# Table of effective electron mass, volume per atom and formation energy for crystals that contain cadmium

SIESTA was used with optB88-vdW to calculate effective electron mass, volume per atom and formation energy. The calculations cover 16 crystals that contain cadmium. The table below gives the results.

```
crystal,structure,electron mass (mₑ),volume per atom (Å³),formation energy (eV/atom)
Cd2AsPSe6,R3,0.17,25.45,-0.2480
Cd2SiGeN4,I-4,0.18,12.90,-0.4999
RbYCdN2,P222,0.31,24.59,-0.5556
CsYCdN2,P222,0.30,25.66,-0.5936
Cd7Se3S4,R3m,0.08,27.56,-0.7109
La2CdP2Te,P-6m2,0.61,34.85,-1.0140
Mg2Cd2TeS3,P3m1,0.15,26.98,-1.0793
Mg4CdSe2S3,R3m,0.22,25.24,-1.4268
Zn2CdSnO4,Pm,0.83,13.93,-1.5101
Zn2CdGeO4,Pm,1.08,13.21,-1.5243
KCdCl3,cubic perovskite,0.23,28.62,-1.6968
Cd4SiSnO8,P2/m,0.14,12.32,-1.7056
Mg2Cd3O5,Imm2,0.17,14.86,-1.9116
ZnGa4CdO8,F-43m,0.20,11.44,-1.9184
MgCdHF3,Cmcm,0.99,12.62,-2.4476
Sc4ZnCdO8,F-43m,0.39,12.71,-3.2538
```

The effective electron mass is largest for Zn2CdGeO4 (1.08 mₑ) and smallest for Cd7Se3S4 (0.08 mₑ). In this table, the effective electron mass and the formation energy show no clear relation. The mean effective electron mass is 0.62 mₑ for the 4 crystals that contain zinc and 0.30 mₑ for all others.